The table lists the bulk modulus, elastic constant C44 and shear modulus of 11 crystals of space group R-3m, calculated with PET-OMat-S in UPET.

| crystal | bulk modulus (GPa) | C44 (GPa) | shear modulus (GPa) |
|---|---|---|---|
| TiCr4C5 | 267.4 | 186.4 | 167 |
| Ru3W2 | 275.4 | 98.5 | 108 |
| FeCo2Pd4 | 162.4 | 61.0 | 68 |
| Ti2Fe4GeC | 215.3 | 71.6 | 66 |
| Co3Ni2Si10 | 157.1 | 51.2 | 55 |
| Li2ScVRh4 | 138.6 | 51.1 | 52 |
| CuScO2 | 136.8 | 20.0 | 46 |
| LiTiS2 | 62.9 | 33.4 | 40 |
| Mn2TeS | 50.9 | 38.8 | 34 |
| FeCo2Au4 | 142.5 | 34.3 | 28 |
| Li4PCl | 23.2 | 9.6 | 16 |

- The elastic constant C44 ranges from 9.6 GPa for Li4PCl to 186.4 GPa for TiCr4C5.
- A higher shear modulus mostly goes with a higher elastic constant C44.
- CuScO2 and Mn2TeS do not follow this: CuScO2 has the higher shear modulus (46 GPa against 34 GPa), but its elastic constant C44 is lower (20.0 GPa against 38.8 GPa).